Here we look at 10 crystals of space group I4/mmm that contain selenium. Their maximum zone-centre phonon frequency without LO shift and elastic constant C13, as listed below, are results of calculations with MACE-MPA-0, performed in MACE.

\begin{tabular}{lrr}
\hline
crystal & max. phonon at Γ, no LO shift (cm⁻¹) & C13 (GPa) \\
\hline
Al2SeO2 & 654.68 & 26 \\
Sc2SeO2 & 532.99 & 29 \\
As2SeO2 & 471.91 & 40 \\
Bi2SeO2 & 417.44 & 54 \\
Sb2SeO2 & 384.67 & 44 \\
Sr3Ga2Se6 & 273.13 & 26 \\
Nb2Se5 & 262.31 & 22 \\
ZnPb2Se3 & 235.66 & 1 \\
Pb5Se4S & 209.71 & 17 \\
SnPb4Se5 & 162.32 & 16 \\
\hline
\end{tabular}

- The maximum zone-centre phonon frequency without LO shift ranges from 162.32 cm⁻¹ for SnPb4Se5 to 654.68 cm⁻¹ for Al2SeO2.
- In most cases, a crystal whose elastic constant C13 is higher also has a maximum zone-centre phonon frequency without LO shift that is higher.
- The trend does not hold for Sb2SeO2 and Al2SeO2. Although the elastic constant C13 of Sb2SeO2 is higher (44 GPa compared with 26 GPa), its maximum zone-centre phonon frequency without LO shift of 384.67 cm⁻¹ is lower than the 654.68 cm⁻¹ of Al2SeO2.
- If we separate the 5 crystals that contain oxygen from the rest, we find an average maximum zone-centre phonon frequency without LO shift of 492.34 cm⁻¹ for this group and 228.63 cm⁻¹ for the remaining crystals.
- As we go down the group in the series As2SeO2 471.91 cm⁻¹, Sb2SeO2 384.67 cm⁻¹, Bi2SeO2 417.44 cm⁻¹, the maximum zone-centre phonon frequency without LO shift does not follow a steady trend.